For 12 crystals of four elements, the net spin moments per atom were calculated with r2SCAN in VASP and collected in the table below. The geometries used here came from an earlier relaxation with PBE+U. Unlike the other columns, the mean atomic mass was derived from the formula rather than calculated.

```
crystal	structure	net moment per atom (μB)	mean atomic mass (u)
LaVTeO6	Cc	0.22	45.94
Ti2MnCdO6	Pmc2_1	0.00	35.91
KV2MoO8	C2/m	0.00	30.41
Rb2FeNiF6	R3m	0.20	39.95
CsVHgF6	Imma	0.00	55.38
CsTiV2O7	P2/c	0.09	35.88
MnAlCuF6	P-31c	0.56	28.83
Ba2LaMn2O7	I4/mmm	0.58	52.95
La2VCrO6	P2_1/c	0.10	47.68
Fe2AgBiO4	P4/nmm	0.00	61.57
BaSrMnO4	Pna2_1	0.43	49.13
Ca4Mn6MoO16	Fmm2	0.00	31.18
```

Taken separately, the 5 crystals that contain manganese averaged 0.31 μB in net spin moment per atom, while the others averaged 0.09 μB. No clear relation between the mean atomic mass and the net spin moment per atom appeared in this table.